The table below lists the mean nearest-neighbour distance and surface energy of 9 films with (101) faces, all calculated with SevenNet-0 in SevenNet 0.13.0.

```
crystal	crystal structure	film	mean nearest-neighbour distance (Å)	surface energy (J/m²)
CuO(101)	P4_2/mmc	7.7 Å	1.881	0.60
Ni2B(101)	I4/mcm	4.8 Å	2.028	2.02
W2B(101)	I4/mcm	3.6 Å	2.119	3.46
Ce2BiO2(101)	I4/mmm	7.6 Å	2.466	0.78
SrNi2As2(101)	I4/mmm	11.6 Å	2.473	0.57
Al4CuRu(101)	P4/mmm	10.0 Å	2.482	1.09
NiRu(101)	P4/mmm	10.6 Å	2.541	1.87
MnGa(101)	P4/mmm	8.7 Å	2.602	1.24
Th3Si2(101)	P4/mbm	5.4 Å	2.834	1.19
```

In this table the surface energy and the mean nearest-neighbour distance show no clear relation to each other. W2B(101) stands out with the highest surface energy in the table (3.46 J/m²), while the lowest surface energy belongs to SrNi2As2(101) (0.57 J/m²).